For 11 elemental crystals, the volume per atom and density were computed with rev-vdW-DF2. The program used was Quantum ESPRESSO. The table summarises the results.

| crystal | structure | volume per atom (Å³) | density (g/cm³) |
|---|---|---|---|
| P | Pa-3 | 33.23 | 1.548 |
| S | P3_221 | 23.35 | 2.280 |
| S | R-3 | 22.52 | 2.364 |
| P | P-3m1 | 19.22 | 2.676 |
| P | P4_2/mnm | 18.09 | 2.844 |
| Si | hcp | 14.71 | 3.170 |
| P | R-3m | 16.21 | 3.172 |
| P | I4/mmm | 15.60 | 3.297 |
| Ag | fcc | 17.30 | 10.354 |
| Pd | hcp | 15.07 | 11.725 |
| Ru | hcp | 13.56 | 12.374 |

There is a general tendency for the volume per atom to be smaller where the density is higher. The tendency does not hold for every pair. Compare Ag and Si: Ag has the higher density (10.354 g/cm³ against 3.170 g/cm³), while its volume per atom is larger (17.30 Å³ against 14.71 Å³). Ag is denser than Si even though its volume per atom is larger. The reason is that its atoms are heavier on average, with a mean atomic mass of 107.87 u against 28.09 u. Density is the mean atomic mass divided by the volume per atom, so the heavier atoms more than make up for the extra volume. Of the crystals in the table, P (Pa-3) has the largest volume per atom, 33.23 Å³, and Ru has the smallest, 13.56 Å³.